# Crystals of two elements: longitudinal speed of sound, formation energy and Fermi velocity

This table covers 12 crystals of two elements. It gives their longitudinal speed of sound, formation energy and Fermi velocity, calculated with r2SCAN. The program was VASP.

\begin{tabular}{lrrrr}
\hline
crystal & structure & longitudinal speed of sound (km/s) & formation energy (eV/atom) & mean Fermi velocity (×10⁵ m/s) \\
\hline
NiGe2 & fluorite & 4.82 & -0.12 & 8.3 \\
Rh2Bi & antifluorite & 4.10 & 0.10 & 6.4 \\
GaP & rock salt & 5.49 & -0.02 & 8.1 \\
HfN & zinc blende & 5.52 & -1.73 & 7.8 \\
LaCd & CsCl type & 3.24 & -0.38 & 3.0 \\
TaRh & P4/mmm & 4.98 & -0.49 & 6.3 \\
AlMo3 & Fm-3m & 6.12 & -0.01 & 4.6 \\
YSn3 & Cu3Au type & 3.55 & -0.41 & 7.7 \\
TaW & CsCl type & 4.38 & -0.09 & 6.9 \\
Al2Cu & I4/mmm & 5.66 & -0.08 & 11.8 \\
CuO & rock salt & 6.01 & -0.61 & 4.7 \\
Fe3As & Cu3Au type & 5.61 & -0.07 & 5.3 \\
\hline
\end{tabular}

In this table the formation energy and the longitudinal speed of sound show no clear relation. The longitudinal speed of sound ranges from 3.24 km/s for LaCd to 6.12 km/s for AlMo3.